## Films that contain platinum: electron affinity and ionisation energy from calculation

This table gathers electron affinity and ionisation energy for 14 films that contain platinum. All of them came from r2SCAN calculations run in VASP 6.6.1.

```
crystal            crystal structure    film  electron affinity (eV)  ionisation energy (eV)
YPtBi(110)              half-Heusler   4.8 Å                     3.4                    3.46
Na2PtH6(110)                   Fm-3m   7.7 Å                     2.3                    6.49
YPtSb(110)              half-Heusler   4.6 Å                     3.2                    3.47
Hf2InPt2Sb(110)                I-42d   4.5 Å                     4.0                    4.14
Ti2Pt2SiGe(11-20)                R3m   4.2 Å                     4.1                    4.22
PtSnSe(001)                    P2_13  12.7 Å                     4.6                    5.20
Na2PtC2(11-20)                 P-3m1   9.1 Å                     3.1                    3.38
Cs2PtBr6(110)                  Fm-3m   3.8 Å                     4.4                    6.52
PdPtAs4(001)                  P2_1/c   6.0 Å                     4.8                    5.13
PtSbAs(001)                    P2_13   6.2 Å                     4.6                    5.01
K2PtSi2(11-20)                 P-3m1   5.7 Å                     2.5                    2.99
K2PtBr6(111)                   Fm-3m  11.5 Å                     5.0                    6.54
PtP2(001)                       Pa-3   5.7 Å                     5.0                    5.59
Rb2PtC2(11-20)                 P-3m1   8.2 Å                     1.7                    2.30
```

The electron affinity and the ionisation energy tended to go up together in this table. One exception was Hf2InPt2Sb(110) compared with Na2PtH6(110). Its electron affinity was larger, at 4.0 eV versus 2.3 eV, but its ionisation energy, at 4.14 eV, was lower than the 6.49 eV of Na2PtH6(110).